## Formation energy, volume per atom, minimum direct gap and density in a set of crystals that contain gallium

The following table gives the formation energy, volume per atom, minimum direct gap and density for 10 crystals that contain gallium. The values are results of PBE+D3(BJ) calculations run in GPAW 26.7.0.

| crystal | formation energy (eV/atom) | volume per atom (Å³) | minimum direct gap (eV) | density (g/cm³) |
|---|---|---|---|---|
| GaIn3P4 (P-43m) | -0.2450 | 24.16 | 0.8 | 4.62 |
| Ga5InTe6 (Cm) | -0.3024 | 30.54 | 0.7 | 5.57 |
| GaTe (P-6m2) | -0.3143 | 29.80 | 0.5 | 5.50 |
| AlGa2As3 (P3m1) | -0.3398 | 23.05 | 0.8 | 4.70 |
| Ga4Te2SeS (Cm) | -0.4589 | 26.51 | 0.5 | 5.05 |
| Ga2SeS (C2/m) | -0.6446 | 23.25 | 1.2 | 4.47 |
| Ga7InS8 (P3m1) | -0.7071 | 22.21 | 1.3 | 4.02 |
| Al3Ga5S8 (P3m1) | -0.8096 | 21.59 | 2.0 | 3.30 |
| ScGaS3 (P3m1) | -1.4127 | 21.05 | 1.3 | 3.33 |
| LiGaCl4 (C2/m) | -1.4673 | 20.86 | 3.2 | 2.90 |

The data suggest an inverse link between minimum direct gap and density, in the sense that a lower density is mostly found together with a larger minimum direct gap. A counterexample is provided by Ga5InTe6 and Ga4Te2SeS. The former has the larger minimum direct gap, 0.7 eV as opposed to 0.5 eV, but the higher density, 5.57 g/cm³ as opposed to 5.05 g/cm³.